This table contains effective electron mass and effective hole mass of 8 crystals that contain sulfur. The values come from vdW-DF-cx calculations run in SIESTA. Structures used here come from an earlier relaxation with PBE.

```
crystal,electron mass (mₑ),hole mass (mₑ)
Zn2CdHgS4 (P3m1),0.1,0.31
Hf3TiS8 (P-4m2),0.2,0.28
Zr3HfS8 (P-4m2),0.2,0.37
ZrHf3S8 (P-4m2),0.5,0.37
KNa2S3 (Amm2),0.5,1.44
Lu2ZrS2N2 (P-6m2),0.5,0.23
Y2ZrS2N2 (P-6m2),0.7,0.23
La4S3N2 (Pnnm),0.9,1.15
```

In this table, effective electron mass and effective hole mass appear unrelated.